Density of states near the Fermi level and net spin moment per atom for a set of crystals that contain oxygen

For 9 crystals that contain oxygen, the density of states near the Fermi level and net spin moment per atom were calculated with RPBE using GPAW. The results are given in the table. The calculations used crystal structures that had been relaxed with PBEsol. It cannot be concluded from these calculations that all of the crystals can be made. Some have not been realized outside computation.

```
crystal     structure  DOS within 0.2 eV of the Fermi level (states/eV per atom)  net moment per atom (μB)
ScFe2BiO6          R3                                                       0.50                       0.6
La2AlFeO6       Fm-3m                                                       0.46                       0.1
RuSnPb2O6        I4/m                                                       0.45                       0.2
Co3Sn2SeO         R3m                                                       0.41                       0.1
NaLaTaFeO6      F-43m                                                       0.39                       0.1
CrAs2O6         P-31m                                                       0.36                       0.3
ZrRuPb2O6        I4/m                                                       0.28                       0.2
Sr2HfRuO6        C2/m                                                       0.27                       0.2
NbMoO5           Amm2                                                       0.24                       0.1
```

With 0.50 states/eV per atom, the density of states near the Fermi level of ScFe2BiO6 is the highest in the set. With 0.24 states/eV per atom, that of NbMoO5 is the lowest. The net spin moment per atom and the density of states near the Fermi level show no systematic relation here. For the 3 crystals that contain iron, the mean density of states near the Fermi level is 0.45 states/eV per atom. For the remaining crystals it is 0.34 states/eV per atom.